Calculated mean nearest-neighbour distance and density of states near the Fermi level for crystals that contain antimony

We report the mean nearest-neighbour distance and density of states near the Fermi level of 13 crystals that contain antimony. Each value was calculated with PBEsol, as implemented in the unnamed code.

| crystal | structure | mean nearest-neighbour distance (Å) | DOS within 0.2 eV of the Fermi level (states/eV per atom) |
|---|---|---|---|
| Zr3W3Sb2 | R32 | 2.718 | 0.469 |
| Ga4Sb3N | P-43m | 2.277 | 0.410 |
| SbPO4 | Cmmm | 1.798 | 0.068 |
| VSbO4 | Cmmm | 1.987 | 0.520 |
| Th2SbN2 | I4/mmm | 2.576 | 0.205 |
| Co3Ag3Sb2 | P4mm | 2.630 | 0.983 |
| CuSbTe2 | R-3m | 2.839 | 0.344 |
| Sb4PIO4 | C2/m | 2.297 | 0.030 |
| GaInSbN | Pmc2_1 | 2.198 | 0.127 |
| Au4SiPbSb2P2 | Amm2 | 2.417 | 0.336 |
| Zn2CdSb2 | P-3m1 | 2.781 | 0.262 |
| HgGeSb2 | R3m | 2.685 | 0.326 |
| GaSbP2 | P3m1 | 2.447 | 0.371 |

CuSbTe2 has the largest mean nearest-neighbour distance in the table, and SbPO4 has the smallest mean nearest-neighbour distance. No systematic trend connects the mean nearest-neighbour distance with the density of states near the Fermi level in the table.